## Table of Fermi velocities for crystals that contain platinum

For 10 crystals that contain platinum, the Fermi velocities were calculated at the PBEsol level using FLEUR. The results are collected in the following table. Structural relaxation was carried out separately, with r2SCAN, prior to these calculations. The mean atomic mass is not a result of the calculations. It follows directly from the chemical formula.

| crystal | structure | mean Fermi velocity (×10⁵ m/s) | mean atomic mass (u) |
|---|---|---|---|
| PtS | wurtzite | 4.246 | 113.57 |
| AgPtMo2 | Pmm2 | 3.814 | 123.71 |
| PtRh2Mo | Pmm2 | 3.456 | 124.21 |
| MnPt | P4/mmm | 6.027 | 125.01 |
| LiPt2Sn | Heusler | 7.780 | 128.95 |
| CuPt | R-3m | 7.279 | 129.31 |
| Pt2IN | P-4m2 | 2.667 | 132.77 |
| CuPt3 | Cmmm | 4.957 | 162.20 |
| Pt2Rh | I4/mmm | 3.611 | 164.36 |
| LaPt | Cmcm | 5.431 | 167.00 |

Plotting the Fermi velocity against the mean atomic mass for these entries gives no recognizable trend. Of all entries, LiPt2Sn has the highest Fermi velocity (7.780 ×10⁵ m/s) and Pt2IN the lowest (2.667 ×10⁵ m/s). Compare PtRh2Mo and MnPt. Their mean atomic masses are close (124.21 u and 125.01 u), while their Fermi velocities are not (3.456 ×10⁵ m/s and 6.027 ×10⁵ m/s).